We ran PBEsol calculations in VASP on 9 crystals of the NiAs type and collected their lattice parameter c, Drude plasma energy, c-axis thermal expansion coefficient at 300 K and minimum optical phonon frequency in the table below.

```
crystal	c (Å)	Drude plasma energy (eV)	c-axis thermal expansion coefficient at 300 K (×10⁻⁶/K)	min. optical phonon at Γ (cm⁻¹)
TiAs	6.08	3.4	12.78	189.75
NiSb	5.08	6.4	12.89	133.26
NiTe	5.19	6.0	16.26	101.95
AlRh	7.84	6.6	2.95	98.62
RhTe	5.59	5.8	4.71	80.09
PtSn	5.44	7.3	7.39	77.04
PtBi	5.48	7.2	6.07	69.92
AlAg	8.79	7.1	13.97	53.84
AuSn	5.54	7.4	9.19	53.57
```

The minimum optical phonon frequency ranges from 53.57 cm⁻¹ for AuSn up to 189.75 cm⁻¹ for TiAs. Where the minimum optical phonon frequency is higher, the Drude plasma energy is usually lower. An exception to watch for is NiSb. Its minimum optical phonon frequency of 133.26 cm⁻¹ is above the 80.09 cm⁻¹ of RhTe, and still its Drude plasma energy (6.4 eV) is higher than that of RhTe (5.8 eV).